This table collects calculated electron affinity, ionisation energy and minimum direct gap for 7 films with (11-20) faces, obtained with SCAN in GPAW 26.7.0. Before these calculations, all structures had been relaxed with r2SCAN.

```
crystal	crystal structure	film	electron affinity (eV)	ionisation energy (eV)	minimum direct gap (eV)
Al2GaAsP2(11-20)	P3m1	3.9 Å	3.7	6.062	2.533
CdHgTeS(11-20)	P3m1	4.4 Å	3.8	5.780	2.024
Cd2PCl(11-20)	P3m1	8.6 Å	4.4	5.500	1.149
Al2GaAs3(11-20)	P3m1	10.1 Å	4.4	5.443	1.383
HgCdTe2(11-20)	P3m1	11.5 Å	4.3	5.313	1.060
GeC5(11-20)	P3m1	8.3 Å	4.4	5.058	0.982
Si5Sn(11-20)	P3m1	7.9 Å, H-capped	3.5	4.874	1.422
```

The minimum direct gap ranges from 0.982 eV for GeC5(11-20) to 2.533 eV for Al2GaAsP2(11-20). Where the electron affinity is larger, the minimum direct gap is usually smaller. The tendency does not hold for Al2GaAs3(11-20) and HgCdTe2(11-20). With 4.4 eV against 4.3 eV, Al2GaAs3(11-20) leads in electron affinity, while its minimum direct gap of 1.383 eV is larger than the 1.060 eV of HgCdTe2(11-20).